The calculations used r2SCAN+rVV10 in VASP and cover 9 crystals that contain arsenic. For each, the table gives the density, formation energy and band gap.

| crystal | density (g/cm³) | formation energy (eV/atom) | band gap (eV) |
|---|---|---|---|
| CoAsS3 (C2/m) | 4.18 | -0.29 | 0.0 |
| Ag2PbAsI (P3m1) | 7.57 | -0.20 | 0.7 |
| Ti3AsO2 (P-3m1) | 5.82 | -1.92 | 0.0 |
| MgSiAs2 (I-42d) | 3.62 | -0.41 | 1.4 |
| Ca3Ag3AsP2 (P-62m) | 5.31 | -0.88 | 0.0 |
| Ga2SbAs (P3m1) | 5.47 | -0.26 | 0.0 |
| Y2Pt2SbAs (R3m) | 9.35 | -1.31 | 0.0 |
| AlGaSbAs (Pmm2) | 4.73 | -0.33 | 0.4 |
| PbSbAsO6 (P312) | 6.80 | -1.57 | 2.6 |

For these crystals, knowing the formation energy says little about the density.